Here are distance to the site's neighbours and maximum atomic spin moment for 10 point defects in crystals that contain platinum. All values come from PBEsol calculations run in the unnamed plane-wave code.

```json
[
  {"crystal": "Cu3Pt", "crystal structure": "Cu3Au type", "defect": "Fe-doped, cell of 32 atoms", "mean distance to neighbours (Å)": 2.5542, "max. spin moment of an atom (μB)": 2.9},
  {"crystal": "PtSn3SeS7", "crystal structure": "R3m", "defect": "P-doped, cell of 48 atoms", "mean distance to neighbours (Å)": 2.5857, "max. spin moment of an atom (μB)": 0.3},
  {"crystal": "Al2Cu3Pt5", "crystal structure": "C2/m", "defect": "Co-doped, cell of 30 atoms", "mean distance to neighbours (Å)": 2.6316, "max. spin moment of an atom (μB)": 1.6},
  {"crystal": "Fe3Co5Pt8", "crystal structure": "Amm2", "defect": "20% Mn", "mean distance to neighbours (Å)": 2.6734, "max. spin moment of an atom (μB)": 3.3},
  {"crystal": "PtRh", "crystal structure": "R-3m", "defect": "25% Ni", "mean distance to neighbours (Å)": 2.6910, "max. spin moment of an atom (μB)": 0.9},
  {"crystal": "PdPt2", "crystal structure": "I4/mmm", "defect": "Co-doped, cell of 27 atoms", "mean distance to neighbours (Å)": 2.7180, "max. spin moment of an atom (μB)": 2.2},
  {"crystal": "PdPt4", "crystal structure": "C2/m", "defect": "3.57% Ni, +0.5% biaxial strain in the (001) plane", "mean distance to neighbours (Å)": 2.7255, "max. spin moment of an atom (μB)": 0.8},
  {"crystal": "FeNiPt2", "crystal structure": "P4/mmm", "defect": "Au-doped, cell of 32 atoms", "mean distance to neighbours (Å)": 2.7289, "max. spin moment of an atom (μB)": 3.2},
  {"crystal": "MnPt7", "crystal structure": "Fm-3m", "defect": "Fe-doped, cell of 32 atoms", "mean distance to neighbours (Å)": 2.7444, "max. spin moment of an atom (μB)": 3.9},
  {"crystal": "VPt3", "crystal structure": "Cu3Au type", "defect": "Nb-doped, cell of 32 atoms", "mean distance to neighbours (Å)": 2.7551, "max. spin moment of an atom (μB)": 1.6}
]
```

Fe-doped MnPt7 comes out with the largest maximum atomic spin moment, 3.9 μB. The smallest maximum atomic spin moment belongs to P-doped PtSn3SeS7, at 0.3 μB. There is no obvious pattern linking maximum atomic spin moment to distance to the site's neighbours among these crystals. PdPt4 with 3.57% Ni and Au-doped FeNiPt2 sit side by side in distance to the site's neighbours, at 2.7255 Å and 2.7289 Å, but come apart in maximum atomic spin moment, at 0.8 μB and 3.2 μB.